# Films with (100) faces: mean nearest-neighbour distance and surface energy

I ran PET-MAD-S 1.6 calculations in UPET 0.3.1 on 18 films with (100) faces to get their mean nearest-neighbour distance and surface energy. The table gives the results.

```
crystal          crystal structure    film  mean nearest-neighbour distance (Å)  surface energy (J/m²)
TaPO5(100)                  P4/nmm   9.7 Å                                 1.61                   1.50
YB4(100)                    P4/mbm   3.5 Å                                 1.82                   2.18
Co3Pd2PtO6(100)               C2/m  12.7 Å                                 1.87                   2.66
Ti4CN(100)                    Cmmm   3.5 Å                                 2.05                   2.64
Ti5NbN6(100)                  C2/m  13.5 Å                                 2.08                   2.93
TaMoN(100)                  P4/nmm   6.1 Å                                 2.10                   3.34
BaZnAsF(100)                P4/nmm   4.2 Å                                 2.49                   0.65
Ga2InSbAs2(100)               Imm2   8.4 Å                                 2.51                   0.52
V2Al5(100)                  P4/mbm   9.0 Å                                 2.60                   2.17
ScZnPd(100)                   Cmcm   4.3 Å                                 2.62                   1.52
NbPd3(100)                  I4/mmm   3.9 Å                                 2.64                   2.05
ZnCd2Te3(100)                I-4m2   9.1 Å                                 2.70                   0.29
Al4Ag(100)                    C2/m   8.2 Å                                 2.75                   1.01
SrZnAu5(100)                 I-4m2   3.6 Å                                 2.79                   0.99
Sc2GeTe4(100)                I-4m2   8.7 Å                                 2.81                   0.26
BaIF(100)                   P4/nmm  13.8 Å                                 2.92                   0.39
Pb5Te4Se(100)                 C2/m  13.2 Å                                 3.02                   0.33
La2Sb(100)                  I4/mmm   4.6 Å                                 3.19                   0.83
```

The mean nearest-neighbour distance ranges from 1.61 Å for TaPO5(100) to 3.19 Å for La2Sb(100). Where the mean nearest-neighbour distance is larger, the surface energy tends to be lower, with some exceptions. An exception I find is TaMoN(100), whose mean nearest-neighbour distance (2.10 Å) is larger than that of TaPO5(100) (1.61 Å) while its surface energy (3.34 J/m²) is higher than that of TaPO5(100) (1.50 J/m²).